Data on crystals of space group P4/mmm that contain fluorine: minimum direct gaps

The table below lists the minimum direct gaps of 6 crystals of space group P4/mmm that contain fluorine, calculated with LAK in VASP. Geometries come from an earlier relaxation with PBEsol. No calculation is needed for the mean atomic mass, which is determined by the formula.

| crystal | minimum direct gap (eV) | mean atomic mass (u) |
|---|---|---|
| Al2InF9 | 6.21 | 28.3 |
| RbMgCuF4 | 1.87 | 35.6 |
| Al2GaF9 | 7.58 | 24.6 |
| RbLiMgF4 | 6.24 | 27.5 |
| ScAl2F9 | 7.49 | 22.5 |
| RbNaMgF4 | 5.70 | 29.8 |

Across the table, minimum direct gap and mean atomic mass tend to move in opposite directions: where the minimum direct gap is larger, the mean atomic mass is mostly lower. Compared with ScAl2F9, Al2GaF9 has the larger minimum direct gap (7.58 eV against 7.49 eV), but its mean atomic mass, 24.6 u, is higher than the 22.5 u of ScAl2F9. Split by whether they contain rubidium, the crystals give mean values of minimum direct gap of 4.60 eV for the 3 that do and 7.09 eV for those that do not.